## Computed band gaps of crystals that contain phosphorus

Here we turn to 10 crystals that contain phosphorus. Their band gaps, as listed in the table, come from calculations with PBE performed in SIESTA. The crystal structures had been relaxed beforehand with PBEsol. Only the mean atomic mass is independent of the calculations. It is obtained from the formula of each crystal.

| crystal | structure | band gap (eV) | mean atomic mass (u) |
|---|---|---|---|
| B3P2C6N | P1 | 1.64 | 15.04 |
| YOs4P12 | Im-3 | 0.00 | 71.85 |
| Mg6SbAsP2 | C2/m | 0.00 | 40.45 |
| ZnPdP4 | Pc | 0.50 | 49.28 |
| TaSbP2O10 | P4mm | 0.00 | 37.47 |
| B3PC6N2 | P1 | 1.79 | 13.62 |
| Al6GaBP8 | F-43m | 1.10 | 30.64 |
| LiCrPBr | P3m1 | 0.49 | 42.45 |
| RuP | Pnma | 0.00 | 66.02 |
| CaCo2P2 | I4/mmm | 0.00 | 43.98 |

Where the band gap is larger, the mean atomic mass is usually lower. The tendency is not without exceptions. Thus ZnPdP4 has a larger band gap than TaSbP2O10 (0.50 eV against 0.00 eV), yet its mean atomic mass is higher: 49.28 u compared with 37.47 u. These results do not settle whether every crystal in the list can be made, and some of them have been described only on paper.